The table lists volume per atom and lattice parameter c for 7 crystals of space group Cmmm that contain chlorine, calculated with PBE in CP2K 2026.2.

```
crystal	volume per atom (Å³)	c (Å)
Cs4Br3Cl	41.9	4.37
Tl4Br3Cl	32.6	4.03
CuBiCl4	26.5	3.87
Sr2Cl2O	24.9	3.50
BiSbN2Cl2	20.7	3.30
NbBiN2Cl2	19.3	3.21
TaBiN2Cl2	19.1	3.20
```

Cs4Br3Cl has the largest lattice parameter c, 4.37 Å. TaBiN2Cl2 has the smallest, 3.20 Å. No crystal changes place when the sort key is switched from lattice parameter c to volume per atom. For the 3 crystals that contain nitrogen, the mean lattice parameter c comes to 3.24 Å. The other crystals give 3.94 Å. Whether all of these crystals can be made is not settled by calculations of this kind. Some are known only on paper.